Ran 7 films with (100) faces that contain arsenic in the unnamed code with PBEsol. The table lists the resulting maximum atomic spin moment, work function, surface energy and mean nearest-neighbour distance.

\begin{tabular}{lrrrrrr}
\hline
crystal & crystal structure & film & max. spin moment of an atom (μB) & work function (eV) & surface energy (J/m²) & mean nearest-neighbour distance (Å) \\
\hline
CaFe2As2(100) & I4/mmm & 5.9 Å & 1.7 & 3.856 & 1.60 & 2.4110 \\
EuMnCoAs2(100) & I-4m2 & 5.9 Å & 6.8 & 3.792 & 1.54 & 2.4361 \\
ThCo2As2(100) & P4/nmm & 8.3 Å & 0.5 & 4.059 & 1.46 & 2.4113 \\
LaMnAs(100) & P4/nmm & 4.0 Å & 0.9 & 2.854 & 1.18 & 2.4116 \\
BaFe2As2(100) & I4/mmm & 7.8 Å & 1.8 & 3.512 & 1.17 & 2.4958 \\
KMnCoAs2(100) & I-4m2 & 7.6 Å & 3.0 & 3.792 & 1.00 & 2.4972 \\
NiAsO4(100) & I4\_1md & 9.3 Å & 0.8 & 7.060 & 0.65 & 1.8195 \\
\hline
\end{tabular}

Maximum atomic spin moment runs from 0.5 μB for ThCo2As2(100) up to 6.8 μB for EuMnCoAs2(100). Sorting by maximum atomic spin moment roughly sorts by mean nearest-neighbour distance too. A larger maximum atomic spin moment mostly goes with a larger mean nearest-neighbour distance. CaFe2As2(100) is an exception with respect to ThCo2As2(100). Its maximum atomic spin moment is larger (1.7 μB against 0.5 μB), but its mean nearest-neighbour distance is smaller (2.4110 Å against 2.4113 Å).